**Values of outward shift of the neighbours and maximum shift of a host atom across point defects in crystals that contain lithium**

We ran PET-OMat-S calculations in UPET on 19 point defects in crystals that contain lithium and collected their outward shift of the neighbours and maximum shift of a host atom in the table below.

```
crystal     crystal structure                                                                        defect  mean outward shift of neighbours (Å)  max. shift of a host atom (Å)
LiBeAs                 P4/nmm                                                  As vacancy, cell of 47 atoms                                 -0.07                          0.249
Li6BrClO2              P4/mmm                                                  Br vacancy, cell of 39 atoms                                  0.03                          0.071
LiI                  wurtzite        Li vacancy, −1.2% biaxial strain in the (0001) plane, cell of 35 atoms                                 -0.04                          0.138
Li3SbTe4                P-43m                                                  Li vacancy, cell of 31 atoms                                  0.13                          0.134
Li7Sn2                   Cmmm                                  Sn vacancy (next to 14 Li), cell of 35 atoms                                  0.07                          0.349
LiMgSb           half-Heusler                                                  Li vacancy, cell of 23 atoms                                 -0.21                          0.500
LiCu3                  I4/mmm                             Li-on-Cu antisite (site 1 of 2), cell of 32 atoms                                  0.02                          0.029
LiIn2CuSe4                I-4                                                  Se vacancy, cell of 31 atoms                                  0.02                          0.615
LiAg3                P6_3/mmc          Li vacancy, +3% biaxial strain in the (0001) plane, cell of 23 atoms                                 -0.01                          0.016
LiInSnO4               Pmc2_1                                                  Li vacancy, cell of 27 atoms                                  0.11                          0.195
Li2MgMn3O8               R-3m                                           Mn-on-Li antisite, cell of 28 atoms                                  0.03                          0.114
Li3BS3                   Pnma                                     S vacancy (site 2 of 2), cell of 27 atoms                                 -0.17                          0.515
Li2NbSbO6                 R-3                                           Nb-on-Sb antisite, cell of 40 atoms                                  0.00                          0.023
LiTaO3                    R3c                                                  Ta vacancy, cell of 39 atoms                                  0.24                          0.796
Li3NbTe2S2               Cmm2                                            S-on-Te antisite, cell of 32 atoms                                 -0.29                          0.358
Li3Au                   Fm-3m                                           Li-on-Au antisite, cell of 32 atoms                                  0.10                          0.098
NaLi3H8N4                 I-4                                    Li vacancy (4-fold site), cell of 31 atoms                                  0.10                          0.420
KLiTe                  P4/nmm  Li-on-Te antisite, +1.5% biaxial strain in the (001) plane, cell of 24 atoms                                  0.16                          0.164
LiTiO2               I4_1/amd                                           Li-on-Ti antisite, cell of 32 atoms                                  0.05                          0.153
```

No crystal in the table has a maximum shift of a host atom above that of the Ta vacancy in LiTaO3 (0.796 Å) or below that of the Li vacancy in LiAg3 (0.016 Å). In this table, the maximum shift of a host atom and the outward shift of the neighbours show no clear relation to each other.